Crystals of space group R-3m: calculated volume per atom and formation energy

In the table that follows, each of 18 crystals of space group R-3m is listed with its volume per atom and formation energy, as calculated in SevenNet 0.13.0 with SevenNet-0.

| crystal | volume per atom (Å³) | formation energy (eV/atom) |
|---|---|---|
| RhRu | 14.044 | 0.047 |
| CoNi4Si10 | 13.276 | -0.402 |
| Ge3Sn3N8 | 11.971 | 0.100 |
| SiGe | 21.808 | -0.011 |
| GeC | 12.613 | 0.571 |
| InPd | 18.861 | -0.426 |
| MoB2 | 9.248 | -0.517 |
| Al4CoNi2Ru | 12.409 | -0.681 |
| Nb2CN | 11.320 | -0.768 |
| AlInCu2O4 | 12.156 | -1.542 |
| Sc3In2N5 | 11.978 | -1.063 |
| TiTaC2 | 10.733 | -0.836 |
| AuPt | 16.829 | 0.049 |
| PtGeF6 | 17.432 | -1.424 |
| Nb2SiC | 14.325 | -0.573 |
| Ti4NbN5 | 9.904 | -1.632 |
| SrPbF4 | 17.334 | -3.146 |
| NaInF4 | 13.386 | -2.571 |

If we compare the formation energy with the volume per atom, no clear pattern emerges from these crystals. Of all the crystals in the table, SiGe has the largest volume per atom, 21.808 Å³, and MoB2 the smallest, 9.248 Å³.